Calculations with PBEsol, carried out in VASP 6.6.1, yielded the substitution energy, change in volume per atom and maximum atomic spin moment of the 6 point defects in crystals that contain magnesium shown in the table.

| crystal | crystal structure | defect | substitution energy (eV) | change in volume (%) | max. spin moment of an atom (μB) |
|---|---|---|---|---|---|
| Mg3Br4F2 | I4/mmm | S-doped, cell of 36 atoms | 2.3 | -0.9 | 0.45 |
| Mg2AlIN2 | I-4m2 | Co-doped, cell of 30 atoms | 3.1 | -0.7 | 2.29 |
| Mg2TiSiO6 | R3 | B-doped, cell of 40 atoms | 3.8 | 1.9 | 0.10 |
| Mg2SiGeN4 | P2_1 | C-doped, cell of 32 atoms | 4.1 | 1.1 | 0.34 |
| MgSiN2 | Pna2_1 | C-doped, cell of 32 atoms | 4.4 | 1.3 | 0.30 |
| MgF2 | P4_2/mnm | Sb-doped, −2.4% biaxial strain in the (001) plane, cell of 24 atoms | 7.6 | 5.6 | 0.35 |

Among the crystals listed, Sb-doped MgF2 has the largest change in volume per atom, at 5.6 %, and S-doped Mg3Br4F2 the smallest, at -0.9 %. As a rule, crystals whose substitution energy is higher also have a larger change in volume per atom. An exception is formed by C-doped Mg2SiGeN4 and B-doped Mg2TiSiO6: C-doped Mg2SiGeN4 has the higher substitution energy (4.1 eV against 3.8 eV), yet its change in volume per atom is smaller (1.1 % against 1.9 %).

The defects are neutral, and their energies refer to atoms exchanged with the pure elements.